Below are in-plane Young's modulus and effective electron mass of 8 single layers that contain sulfur. All values were calculated with LDA using CP2K.

| crystal | in-plane Young's modulus (N/m) | electron mass (mₑ) |
|---|---|---|
| GeS | 32.8 | 0.187 |
| SnS | 33.1 | 0.164 |
| InS | 60.6 | 0.225 |
| GaInS2 | 72.3 | 0.205 |
| SnS2 | 77.0 | 0.334 |
| GaS | 90.3 | 0.502 |
| ZrTiS6 | 93.9 | 0.516 |
| ZrS3 | 97.2 | 0.506 |

Of all entries, ZrTiS6 reaches the largest effective electron mass (0.516 mₑ), while SnS has the smallest (0.164 mₑ). Crystals with a larger effective electron mass mostly have a higher in-plane Young's modulus as well. The trend breaks for GeS and SnS. Although the effective electron mass of GeS is larger, at 0.187 mₑ against 0.164 mₑ, its in-plane Young's modulus of 32.8 N/m is lower than the 33.1 N/m of SnS.